We calculated the mean nearest-neighbour distance and minimum direct gap of 15 crystals of space group R-3m with r2SCAN, using VASP 6.6.1, and the results are given below.

| crystal | mean nearest-neighbour distance (Å) | minimum direct gap (eV) |
|---|---|---|
| SrCa2P2O8 | 1.74 | 6.130 |
| CuRhO2 | 1.89 | 1.438 |
| YCuO2 | 1.93 | 2.992 |
| Rb2CdSeSO6 | 1.94 | 4.109 |
| LiAg7O4 | 1.99 | 0.670 |
| YSc4N5 | 2.29 | 1.183 |
| Y2Sc3N5 | 2.33 | 1.097 |
| YSF | 2.33 | 3.896 |
| LaOF | 2.46 | 4.689 |
| KPt2S3 | 2.50 | 1.399 |
| CuBiS2 | 2.65 | 1.225 |
| Sr2NCl | 2.75 | 2.197 |
| LiBiS2 | 2.75 | 1.760 |
| LiInSe2 | 2.77 | 1.526 |
| Ba2PI | 3.33 | 1.562 |

The mean nearest-neighbour distance ranged from 1.74 Å for SrCa2P2O8 to 3.33 Å for Ba2PI. In this set, the minimum direct gap did not follow the mean nearest-neighbour distance in any recognisable pattern. YSc4N5 (2.29 Å) and YSF (2.33 Å) were close in mean nearest-neighbour distance but far apart in minimum direct gap, at 1.183 eV and 3.896 eV.